## Computed values of minimum direct gaps for crystals of space group P3m1

For 9 crystals of space group P3m1, the minimum direct gaps were calculated with evGW0@r2SCAN in VASP, and the results are collected in the following table. The geometries had been obtained in advance by relaxation with r2SCAN. Unlike the other quantities, the mean atomic mass follows from the formula and is not a calculated result.

```
crystal      mean atomic mass (u)  minimum direct gap (eV)
Zn3CdTe2Se2                  90.2                     1.08
MgZn3Te2Se2                  79.2                     1.85
BeCd2Se3                     78.5                     2.02
MgCd2Se3                     81.0                     2.13
MgZn3Te4                     91.4                     2.71
MgZn3Se4                     67.0                     3.03
MgTiN2                       25.0                     3.22
MgZrN2                       35.9                     4.27
MgHfN2                       57.7                     4.67
```

As a rule, though not without exceptions, the crystals with the higher mean atomic masses are those with the smaller minimum direct gaps. Comparison of MgZn3Te4 with MgZn3Te2Se2 shows a departure from this pattern. The mean atomic mass of MgZn3Te4 is higher (91.4 u compared with 79.2 u), whereas its minimum direct gap is larger (2.71 eV compared with 1.85 eV). A mean minimum direct gap of 4.05 eV is obtained for the 3 crystals that contain nitrogen, as compared with 2.14 eV for the others. In the series MgTiN2 3.22 eV, MgZrN2 4.27 eV, MgHfN2 4.67 eV, in which a single element is replaced by the next one down its group, the minimum direct gap rises at each step. The values of the minimum direct gap extend from 1.08 eV, obtained for Zn3CdTe2Se2, up to 4.67 eV, obtained for MgHfN2.